Using MACE with MACE-MPA-0, we calculated the shear modulus, minimum optical phonon frequency, maximum zone-centre phonon frequency without LO shift and density of 11 crystals of space group C2/m, and the results are collected in the table.

\begin{tabular}{lrrrr}
\hline
crystal & shear modulus (GPa) & min. optical phonon at Γ (cm⁻¹) & max. phonon at Γ, no LO shift (cm⁻¹) & density (g/cm³) \\
\hline
Zr3CN2 & 162.48 & 119.56 & 538.0 & 7.0 \\
Ti3AlN4 & 150.33 & 156.50 & 645.6 & 5.0 \\
TaNbAl2O8 & 106.10 & -63.84 & 791.3 & 5.9 \\
Hf4VCr2N7 & 99.80 & 100.11 & 535.0 & 10.9 \\
Sc4CoIr7 & 76.98 & 37.42 & 253.9 & 13.4 \\
ZrTa2N3 & 65.08 & -76.33 & 548.4 & 12.0 \\
Al3CoNiPt & 51.21 & 71.07 & 345.9 & 8.5 \\
Zr4ZnPt & 50.52 & 33.88 & 208.7 & 8.6 \\
ScGaCu2O4 & 48.84 & 86.12 & 647.1 & 5.2 \\
Mg2SiSn2O8 & 44.88 & -163.56 & 796.1 & 4.8 \\
GaInCu2O4 & 44.05 & 83.59 & 610.7 & 6.0 \\
\hline
\end{tabular}

Density and maximum zone-centre phonon frequency without LO shift tend to move in opposite directions here: where the density is higher, the maximum zone-centre phonon frequency without LO shift is usually lower. Consider ZrTa2N3 and Al3CoNiPt. Although the density of ZrTa2N3 is higher (12.0 g/cm³ against 8.5 g/cm³), its maximum zone-centre phonon frequency without LO shift is higher: 548.4 cm⁻¹ against 345.9 cm⁻¹. Imaginary phonon frequencies are listed here as negative numbers. Where one appears, the structure is not stable in this form.